## The longitudinal speed of sound, Debye temperature and bulk modulus of crystals of space group P-4m2, calculated

This table holds longitudinal speed of sound, Debye temperature and bulk modulus of 15 crystals of space group P-4m2, all worked out by calculation in CP2K 2026.2 with LDA.

| crystal | longitudinal speed of sound (km/s) | elastic Debye temperature (K) | bulk modulus (GPa) |
|---|---|---|---|
| GaInBi2 | 3.02 | 164.81 | 43 |
| CdSnAs2 | 3.94 | 225.70 | 58 |
| Al2GaInSb4 | 4.28 | 258.92 | 54 |
| Ga2SbAs | 4.51 | 295.10 | 63 |
| GeSn2C | 4.84 | 335.03 | 85 |
| Ga2SbP | 4.93 | 329.35 | 69 |
| AlIn3P4 | 5.34 | 337.10 | 75 |
| GaAlAs2 | 5.38 | 364.27 | 74 |
| GaInP2 | 5.44 | 358.89 | 79 |
| Ga2AsP | 5.54 | 387.61 | 81 |
| B2SbAs | 6.74 | 566.67 | 123 |
| Al2AsP | 6.74 | 458.11 | 81 |
| GaBP2 | 7.85 | 633.28 | 122 |
| TiSiC2 | 8.80 | 614.49 | 201 |
| GeC3 | 10.71 | 1112.38 | 282 |

Crystals with a higher Debye temperature mostly have a higher longitudinal speed of sound as well. One exception: GeSn2C has a higher Debye temperature than Ga2SbP, 335.03 K against 329.35 K, but a lower longitudinal speed of sound, 4.84 km/s against 4.93 km/s. The 3 crystals that contain carbon have a mean longitudinal speed of sound of 8.12 km/s. The others average 5.31 km/s.